Reading a table of crystals that contain silver: formation energies

The formation energies of 17 crystals that contain silver appear in the table that follows. They come from calculations with PBE, carried out in VASP. The mean atomic mass is not a result of the calculations. It follows directly from the chemical formula.

| crystal | structure | formation energy (eV/atom) | mean atomic mass (u) |
|---|---|---|---|
| Ag3Ir | Cu3Au type | 0.41 | 129.0 |
| Ag2TeSe | R-3m | −0.01 | 105.6 |
| CuAg2Bi | Pmm2 | 0.13 | 122.1 |
| CuAgO | Cmme | −0.29 | 62.5 |
| Cs4LiAgBi2 | C2/m | −0.39 | 133.1 |
| AgSi3 | P-6m2 | 0.47 | 48.0 |
| TiCo2Ag | P-6m2 | 0.17 | 68.4 |
| CoCu3Ag | Imm2 | 0.21 | 71.5 |
| SrZrGa2Ag2 | Imm2 | −0.27 | 89.0 |
| Ag3Pd3Sn2 | Pmm2 | −0.24 | 110.0 |
| LiY6Ag | P-6m2 | 0.09 | 81.0 |
| CuAg3Br4 | R-3m | −0.32 | 88.3 |
| Na2NbAgO4 | P-6m2 | −1.55 | 38.8 |
| Ag3Ir | Pmm2 | 0.32 | 129.0 |
| AgSbF4 | R-3m | −1.82 | 50.9 |
| NaAgHI | P4mm | −0.07 | 64.7 |
| K3AgH2N2 | R3m | 0.15 | 31.9 |

The highest formation energy in the table belongs to AgSi3, at 0.47 eV/atom, and the lowest to AgSbF4, at −1.82 eV/atom. In this table there is no clear relation between the formation energy and the mean atomic mass.

It should be borne in mind that such calculations cannot tell us whether every one of these crystals can be made. Some exist only on paper.